Mean nearest-neighbour distance and band gap computed for crystals that contain gallium

Using VASP at the SOGGA level, we obtain the mean nearest-neighbour distance and band gap for 12 crystals that contain gallium. The table below summarizes them.

<table>
<tr><th>crystal</th><th>mean nearest-neighbour distance (Å)</th><th>band gap (eV)</th></tr>
<tr><td>GaN (wurtzite)</td><td>1.940</td><td>1.9</td></tr>
<tr><td>Ga3AsN2 (Cmc2_1)</td><td>2.041</td><td>1.4</td></tr>
<tr><td>Ga2AsN (Cm)</td><td>2.077</td><td>0.5</td></tr>
<tr><td>Ga6As5N (P31m)</td><td>2.230</td><td>0.0</td></tr>
<tr><td>Al3GaIn2P6 (P3m1)</td><td>2.386</td><td>1.1</td></tr>
<tr><td>Ga4As3P (P-43m)</td><td>2.395</td><td>0.9</td></tr>
<tr><td>Al3GaIn2As6 (P3m1)</td><td>2.479</td><td>0.3</td></tr>
<tr><td>Ga4BiAs3 (P-43m)</td><td>2.497</td><td>0.0</td></tr>
<tr><td>Al4GaIr5 (P4/mmm)</td><td>2.587</td><td>0.0</td></tr>
<tr><td>GaSb (zinc blende)</td><td>2.635</td><td>0.2</td></tr>
<tr><td>GaAgTe2 (I-42d)</td><td>2.651</td><td>0.3</td></tr>
<tr><td>Al3GaIn2Sb6 (P3m1)</td><td>2.683</td><td>0.0</td></tr>
</table>

For the mean nearest-neighbour distance, Al3GaIn2Sb6 marks the upper end of the table at 2.683 Å, and GaN marks the lower end at 1.940 Å. A larger band gap tends to go with a smaller mean nearest-neighbour distance in this table. Compare GaAgTe2 with Ga6As5N. The band gap of GaAgTe2 is larger (0.3 eV against 0.0 eV), while its mean nearest-neighbour distance is larger (2.651 Å against 2.230 Å). We see a steady rise in the mean nearest-neighbour distance when a single element moves down its group: Al3GaIn2P6 2.386 Å, Al3GaIn2As6 2.479 Å, Al3GaIn2Sb6 2.683 Å.